Here we look at 7 crystals that contain aluminium. Their effective electron mass and band gap, as listed below, are results of calculations with r2SCAN, performed in VASP. These calculations start from crystal structures that had been relaxed with LDA.

```
crystal,electron mass (mₑ),band gap (eV)
LaLuScAlO6 (R3),2.99,5.271
TaMnAlCo (F-43m),1.03,0.472
Nb3Al3N8 (P-6),0.84,0.791
Ta3Al3N8 (P-6),0.84,0.985
LaScAlInO6 (R3),0.47,3.599
AlIn3O6 (R3),0.25,2.600
Sc2AlIn3N6 (P31m),0.24,1.996
```

For the crystals listed, band gap and effective electron mass appear to be unrelated. Of the crystals in the table, LaLuScAlO6 has the largest band gap, 5.271 eV, and TaMnAlCo has the smallest, 0.472 eV.